## Calculated substitution energy, distance to the site's neighbours and change in volume per atom of point defects in crystals that contain calcium

The following table gives substitution energy, distance to the site's neighbours and change in volume per atom for 10 point defects in crystals that contain calcium. These are calculated values, obtained with the unnamed code at the r2SCAN+rVV10 level.

| crystal | crystal structure | defect | substitution energy (eV) | mean distance to neighbours (Å) | change in volume (%) |
|---|---|---|---|---|---|
| CaF2 | fluorite | O-doped, cell of 48 atoms | 4.947 | 2.3725 | 0.3 |
| BaCaTi2O6 | Amm2 | Pb-doped, cell of 40 atoms | 4.387 | 2.8129 | -1.5 |
| CaV2O6 | C2/m | Se-doped, cell of 54 atoms | 3.395 | 2.1873 | 4.6 |
| CaLiSn | P-6m2 | Ni-doped, cell of 36 atoms | 1.327 | 2.6705 | -1.2 |
| CaMnBiAs | I4/mmm | Fe-doped, +3% biaxial strain in the (001) plane, cell of 40 atoms | 1.278 | 2.5253 | -0.7 |
| CaAl2Ni3 | P6/mmm | Sr-doped, cell of 36 atoms | 0.524 | 3.1895 | 1.0 |
| CaNiGe | P4/nmm | Ga-doped, cell of 24 atoms | 0.382 | 2.4211 | 0.5 |
| CaAl2 | cubic Laves | Pb-doped, cell of 48 atoms | 0.223 | 2.9488 | 1.1 |
| CaMo2PbO8 | I-4 | Nb-doped, cell of 24 atoms | -0.485 | 1.8660 | -3.5 |
| CaRh2 | cubic Laves | Pt-doped, cell of 24 atoms | -1.075 | 2.6693 | 0.3 |

In this table there is no clear relationship between change in volume per atom and distance to the site's neighbours. At the top of the range for change in volume per atom is Se-doped CaV2O6, with 4.6 %. At the bottom is Nb-doped CaMo2PbO8, with -3.5 %. Only neutral defects are considered. Their energies assume exchange of atoms with the pure elements.